Below are net spin moment per atom and density of states near the Fermi level for 9 films with (100) faces. These are calculated values, obtained with PBE in SIESTA.

| crystal | crystal structure | film | net moment per atom (μB) | DOS within 0.2 eV of the Fermi level (states/eV per atom) |
|---|---|---|---|---|
| GaCoAgO3(100) | Pmn2_1 | 6.0 Å | 0.5 | 0.48 |
| VWO4(100) | Cmmm | 10.0 Å | 0.3 | 0.41 |
| FeNiPt(100) | Imm2 | 5.4 Å | 1.4 | 1.10 |
| TiVO4(100) | I-4m2 | 7.5 Å | 0.1 | 0.36 |
| VO2(100) | P4_2/mnm | 9.2 Å | 0.3 | 0.40 |
| FePd3(100) | Pmmn | 4.4 Å | 1.1 | 0.93 |
| SrFe2As2(100) | I4/mmm | 7.9 Å | 0.8 | 0.86 |
| CrMoO4(100) | Cmmm | 9.7 Å | 0.5 | 0.47 |
| FeNi3(100) | I4/mmm | 5.3 Å | 1.2 | 1.22 |

Crystals with a higher density of states near the Fermi level mostly have a larger net spin moment per atom as well. The tendency does not hold for FeNi3(100) and FeNiPt(100). Here FeNi3(100) has the higher density of states near the Fermi level, 1.22 states/eV per atom against 1.10 states/eV per atom, but a smaller net spin moment per atom, 1.2 μB against 1.4 μB. The 5 crystals that contain oxygen have a mean net spin moment per atom of 0.3 μB. The others have a mean of 1.1 μB. FeNiPt(100) and TiVO4(100) mark the two ends of the net spin moment per atom range. The value is 1.4 μB for FeNiPt(100) and 0.1 μB for TiVO4(100).